## Elastic constant C12, longitudinal speed of sound and Poisson's ratio for a set of crystals of space group P4/mmm

This table holds calculated elastic constant C12, longitudinal speed of sound and Poisson's ratio for 16 crystals of space group P4/mmm. The calculations used PET-OMAD-S and were run in UPET 0.3.1.

| crystal | C12 (GPa) | longitudinal speed of sound (km/s) | Poisson's ratio |
|---|---|---|---|
| TaNbN2 | 336 | 6.83 | 0.308 |
| Ta3NbC4 | 276 | 6.21 | 0.284 |
| CaMg2SbN | 61 | 6.05 | 0.181 |
| HfTaC2 | 224 | 5.96 | 0.240 |
| Ca2CdCuS4 | 33 | 5.36 | 0.293 |
| ZrTaAl2 | 58 | 5.28 | 0.292 |
| Hf2SN | 196 | 5.09 | 0.294 |
| ZnPd | 97 | 4.71 | 0.330 |
| TaPd | 99 | 4.56 | 0.297 |
| LaSc2S4I | 54 | 4.45 | 0.382 |
| Hf3Pd5 | 164 | 4.12 | 0.363 |
| RbKH2 | 10 | 3.55 | 0.220 |
| AgAu | 90 | 3.50 | 0.371 |
| Hg2Pd | 27 | 3.01 | 0.357 |
| CsCaIBr2 | 9 | 2.90 | 0.287 |
| CsBi | 3 | 2.50 | 0.181 |

Where the elastic constant C12 is higher, the longitudinal speed of sound is mostly higher too. Compare Hf3Pd5 with Ca2CdCuS4. The elastic constant C12 is 164 GPa for Hf3Pd5 and 33 GPa for Ca2CdCuS4. The longitudinal speed of sound is 4.12 km/s for Hf3Pd5 and 5.36 km/s for Ca2CdCuS4, so Hf3Pd5 has the lower longitudinal speed of sound despite its higher elastic constant C12. For TaNbN2 the elastic constant C12 is 336 GPa, the highest value here. For CsBi it is 3 GPa, the lowest value. The mean elastic constant C12 is 199 GPa for crystals that contain tantalum, of which there are 5. For the rest it is 68 GPa.